### Band gaps calculated for crystals that contain molybdenum

For 6 crystals that contain molybdenum we have calculated the band gaps with LDA, using FLEUR, and the results are collected in the following table. The crystal structures had been relaxed beforehand with another method, rev-vdW-DF2. The mean atomic mass in the table is not a result of the calculations. It follows directly from the formula.

| crystal | structure | band gap (eV) | mean atomic mass (u) |
|---|---|---|---|
| TaMoTe4 | P-3m1 | 0.000 | 131.22 |
| Mo2TeSe2S | P3m1 | 0.577 | 84.92 |
| WMo3S8 | P-6m2 | 0.806 | 60.68 |
| MoTe2 | R3m | 0.732 | 117.05 |
| TaMo3Te8 | P-6m2 | 0.000 | 124.13 |
| WMoSe2S2 | P-6m2 | 0.881 | 83.64 |

- It is useful to split the table. The 3 crystals that contain sulfur average 0.755 eV in band gap, while the others average 0.244 eV.
- On the whole, the band gap is smaller where the mean atomic mass is higher. This is a tendency, not a strict law.
- Compare MoTe2 with Mo2TeSe2S. The mean atomic mass is 117.05 u for MoTe2 and 84.92 u for Mo2TeSe2S, so that of MoTe2 is higher. Even so, the band gap of MoTe2, 0.732 eV, is larger than that of Mo2TeSe2S, 0.577 eV.

Measured band gaps are usually larger than those obtained with LDA.